PBE calculations with the unnamed code were performed for 10 vanadium-doped crystals, and the resulting density of states near the Fermi level and substitution energy are given in the table.

```
crystal	crystal structure	defect	DOS within 0.4 eV of the Fermi level (states/eV per atom)	substitution energy (eV)
ZrHf3C4	Pmmm	V-doped, cell of 32 atoms	0.193	1.8
Ti3WO8	Cmmm	V-doped, cell of 24 atoms	0.454	1.6
HfTa2C3	Immm	V-doped, cell of 30 atoms	0.306	0.8
HfTi7Si8	Pm	V-doped, cell of 32 atoms	0.431	0.8
Ti3Ta3Si2C4	P3m1	V-doped, cell of 48 atoms	0.372	0.6
Nb2W	P-3m1	V-doped, +1% biaxial strain in the (0001) plane, cell of 27 atoms	0.975	0.4
HfTi3	P4/mmm	V-doped, cell of 32 atoms	1.643	0.3
HfW2	cubic Laves	V-doped, cell of 24 atoms	0.498	0.0
W2MoN3	Cm	V-doped, cell of 36 atoms	0.538	-2.0
TaW2Mo2N5	P-6m2	V-doped, cell of 40 atoms	0.502	-2.6
```

In most cases, the density of states near the Fermi level is lower where the substitution energy is higher. This tendency is not followed by V-doped HfTi3 and V-doped TaW2Mo2N5. Although the substitution energy of V-doped HfTi3 is higher (0.3 eV against -2.6 eV), its density of states near the Fermi level of 1.643 states/eV per atom is higher than the 0.502 states/eV per atom of V-doped TaW2Mo2N5. Another deviation is observed for V-doped Ti3WO8 relative to V-doped Ti3Ta3Si2C4. The substitution energy of V-doped Ti3WO8 is higher, at 1.6 eV compared with 0.6 eV, whereas its density of states near the Fermi level is higher, at 0.454 states/eV per atom compared with 0.372 states/eV per atom. The densities of states near the Fermi level range from 0.193 states/eV per atom for V-doped ZrHf3C4 to 1.643 states/eV per atom for V-doped HfTi3. Only neutral defects are included, and the pure elements are taken as the reservoir for exchanged atoms.